# Comparing band gap and ionisation energy in films that contain indium

Here we have 14 films that contain indium, and for each one the table lists the band gap and ionisation energy, all calculated with r2SCAN in VASP. These calculations start from structures relaxed earlier with another method, namely PBEsol.

```
crystal           crystal structure    film  band gap (eV)  ionisation energy (eV)
In2BSb3(100)                   Imm2   6.3 Å          0.171                    4.66
AlIn2Sb2As(010)                Imm2  19.9 Å          0.765                    4.80
GaInSbAs(11-20)                 R3m  10.8 Å          0.885                    4.90
In5SbAs4(100)                 I-4m2   8.8 Å          0.998                    4.94
Ga2In3SbAs4(100)               Imm2   8.5 Å          1.057                    4.95
InAlSb2(11-20)                  R3m   9.0 Å          0.992                    4.96
In2SbN(11-20)                   R3m   3.9 Å          1.230                    5.15
Al2GaInSb4(010)                  Cm   4.4 Å          1.449                    5.16
AlGaInAs3(100)                 Imm2   8.2 Å          1.230                    5.24
In3SbPN(11-20)                 P3m1   4.0 Å          1.668                    5.34
AlGaIn3P5(010)                 Imm2   6.0 Å          0.522                    5.39
Al2InP3(010)                   Imm2  17.8 Å          1.303                    5.77
Al5InP6(010)                     Cm  17.6 Å          1.447                    5.91
In2O3(001)                     C2/c   7.9 Å          1.860                    6.59
```

Of all the crystals here, In2O3(001) gives the highest ionisation energy, 6.59 eV, and In2BSb3(100) the lowest ionisation energy, 4.66 eV. Broadly, crystals with a higher ionisation energy also have a larger band gap, though not every pair follows this. Take AlGaIn3P5(010) and Ga2In3SbAs4(100), though. The ionisation energy of AlGaIn3P5(010) is higher, 5.39 eV to 4.95 eV, but its band gap, at 0.522 eV, is smaller than the 1.057 eV of Ga2In3SbAs4(100).